# Band gaps in crystals of four elements, calculated values

Calculated data: band gaps of 7 crystals of four elements. Method: LDA. Program: GPAW. Before these calculations, all structures had been relaxed with r2SCAN+D3(BJ). Mean atomic mass does not depend on the calculations. The formula fixes it.

| crystal | structure | band gap (eV) | mean atomic mass (u) |
|---|---|---|---|
| LiNbSe2O7 | Cmcm | 2.406 | 33.62 |
| NaNbSe2O7 | Cmcm | 2.479 | 35.08 |
| Sn2AsPCl2 | Pm | 1.314 | 69.04 |
| Ta2WMoS8 | Pmm2 | 0.000 | 74.85 |
| GaSb3Te2S4 | Cm | 0.483 | 81.84 |
| AgBiSCl2 | Cmcm | 0.910 | 83.96 |
| TaW2MoSe8 | Pmm2 | 0.000 | 106.36 |

There is a tendency here. Crystals with a larger band gap usually have a lower mean atomic mass. Compare AgBiSCl2 with Ta2WMoS8. AgBiSCl2 has the larger band gap (0.910 eV against 0.000 eV), but its mean atomic mass is higher (83.96 u against 74.85 u). The calculations say nothing about whether all these crystals can be made. Several are hypothetical.